### Calculated band gaps for crystals that contain tin

For 12 crystals that contain tin, the band gaps were calculated at the G0W0@PBEsol level using VASP 6.6.1. The results are collected in the following table. All structures had been relaxed with HSE06 before these calculations were made. The mean atomic mass follows from the formula alone and is not computed.

```
crystal,structure,mean atomic mass (u),band gap (eV)
SnS2,I-42d,61,3.17
Ba2TiSnO6,P4mm,54,4.43
HfZn2SnO6,R3,52,4.08
SrSnO3,Imma,51,3.43
SnO2,rutile,50,2.68
Ge3Sn3N8,Imm2,49,1.62
SiGe2Sn3N8,Cm,46,1.86
Si2GeSn3N8,Cm,43,2.24
Zn2GeSnO6,R3,42,3.66
Si3Sn3N8,Imm2,39,2.64
TiZn2SnO6,R3,39,4.30
Zn2SiSnO6,R3,37,4.33
```

The band gap is largest for Ba2TiSnO6 and smallest for Ge3Sn3N8, at 4.43 eV and 1.62 eV respectively. Within this set, the band gap does not follow the mean atomic mass in any clear way. Split the table into the 4 crystals that contain nitrogen and the rest. The mean band gap is 2.09 eV for the first group and 3.76 eV for the second.